# On the mean nearest-neighbour distance and band gap of crystals of space group C2 that contain aluminium

Calculations with LDA in CP2K yield the mean nearest-neighbour distance and band gap of 13 crystals of space group C2 that contain aluminium, which the table collects.

```
crystal	mean nearest-neighbour distance (Å)	band gap (eV)
Al2BBiO6	1.62	3.33
Al3BiO6	1.76	3.48
Sc3Al2InN6	2.10	1.20
Al3Ga2P5	2.35	1.46
AlGa3In2P6	2.37	1.45
Al3Ga2As5	2.44	1.41
AlGa2SbAs2	2.47	0.56
Al3Ga2InSb4P2	2.52	0.31
AlGa2In3Sb4P2	2.55	0.00
Al3Ga2Sb5	2.63	0.91
Al3Ag5	2.73	0.00
Al3Hg5	2.73	0.00
Mg5Al3	2.96	0.00
```

The series Al3Ga2P5 1.46 eV, Al3Ga2As5 1.41 eV, Al3Ga2Sb5 0.91 eV replaces one element by the next one down its group, and each replacement lowers the band gap. In most cases, where the mean nearest-neighbour distance is larger, the band gap is smaller. AlGa3In2P6 and Sc3Al2InN6 go against this tendency: AlGa3In2P6 has the larger mean nearest-neighbour distance of the two (2.37 Å against 2.10 Å), yet its band gap, 1.45 eV, is larger than that of Sc3Al2InN6, 1.20 eV.